Each row of the table is one of 9 crystals of space group F-43m, and the columns give the maximum zone-centre phonon frequency without LO shift, volume per atom, formation energy and maximum atomic spin moment. All values come from calculations with PBEsol, run in the unnamed plane-wave code.

```
crystal	max. phonon at Γ, no LO shift (cm⁻¹)	volume per atom (Å³)	formation energy (eV/atom)	max. spin moment of an atom (μB)
BaCaInRuO6	803.97	13.17	-1.922	1.625
TiNi4GeO8	712.43	9.97	-1.404	1.512
TiNi4SnO8	672.56	10.51	-1.354	1.507
TiNi4PbO8	637.85	10.83	-1.216	1.447
FeCoRuSi	314.01	11.64	-0.360	2.806
MnCoRuSi	307.69	11.72	-0.414	2.819
CrCoRuSi	306.47	11.75	-0.326	1.821
Fe2CoGe	265.54	11.16	-0.196	2.661
MnInAgPd	177.68	16.35	-0.106	3.863
```

In most cases, a crystal whose formation energy is higher has a maximum zone-centre phonon frequency without LO shift that is lower, although there are exceptions. Not every pair follows the trend. FeCoRuSi, whose formation energy is higher than that of MnCoRuSi (-0.360 eV/atom versus -0.414 eV/atom), has a maximum zone-centre phonon frequency without LO shift of 314.01 cm⁻¹, which is higher than the 307.69 cm⁻¹ found for MnCoRuSi. The 4 crystals that contain oxygen have a mean maximum zone-centre phonon frequency without LO shift of 706.70 cm⁻¹, and the others one of 274.28 cm⁻¹.